Table of substitution energy, change in volume per atom and distance to the site's neighbours for point defects in crystals that contain arsenic

Calculations with SevenNet-0+D3(BJ) in SevenNet were carried out for 12 point defects in crystals that contain arsenic, and the resulting substitution energy, change in volume per atom and distance to the site's neighbours are collected in the table.

```
crystal,crystal structure,defect,substitution energy (eV),change in volume (%),mean distance to neighbours (Å)
Al2B2AsPN2,P-6m2,"Te-doped, cell of 32 atoms",2.30,2.5,2.075
Mg2Si2AsP3,C2,"Sb-doped, cell of 32 atoms",0.98,2.0,2.652
As2Te3,R-3m,"Pb-doped, cell of 35 atoms",-0.24,1.6,3.116
GaInAs2,Amm2,"Hg-doped, cell of 32 atoms",0.96,1.6,2.615
In3As2P,Pmm2,"Ge-doped, cell of 24 atoms",0.67,1.4,2.593
Al5GaAs6,P3m1,"In-doped, cell of 36 atoms",0.54,1.2,2.608
Ga4As3P,R3m,"Sn-doped, −0.5% biaxial strain in the (0001) plane, cell of 32 atoms",0.67,0.7,2.567
Al2AsP,R3m,"Ge-doped, +1.2% biaxial strain in the (0001) plane, cell of 28 atoms",1.10,0.2,2.449
Al4As3P,P-43m,"Zn-doped, cell of 32 atoms",0.56,0.1,2.443
In6SbAs5,P3m1,"S-doped, cell of 36 atoms",-0.56,-0.2,2.628
Al3In2Sb2As3,R3m,"Sn-doped, cell of 30 atoms",0.37,-0.2,2.710
GaAs,zinc blende,"Cu-doped, cell of 32 atoms",1.34,-0.5,2.377
```

In terms of distance to the site's neighbours, Pb-doped As2Te3 comes out on top with 3.116 Å, and Te-doped Al2B2AsPN2 at the bottom with 2.075 Å. Distance to the site's neighbours and substitution energy run roughly against each other: the crystals with a larger distance to the site's neighbours mostly have a lower substitution energy. An exception is found for Sb-doped Mg2Si2AsP3 and Zn-doped Al4As3P: Sb-doped Mg2Si2AsP3 has the larger distance to the site's neighbours of the two (2.652 Å against 2.443 Å), yet its substitution energy is higher (0.98 eV against 0.56 eV). The 6 crystals that contain phosphorus have a mean distance to the site's neighbours of 2.463 Å. For the remaining crystals it is 2.676 Å. Similar distance to the site's neighbours does not mean similar substitution energy here: Sb-doped Mg2Si2AsP3 and S-doped In6SbAs5 are at 2.652 Å and 2.628 Å in distance to the site's neighbours, but at 0.98 eV and -0.56 eV in substitution energy.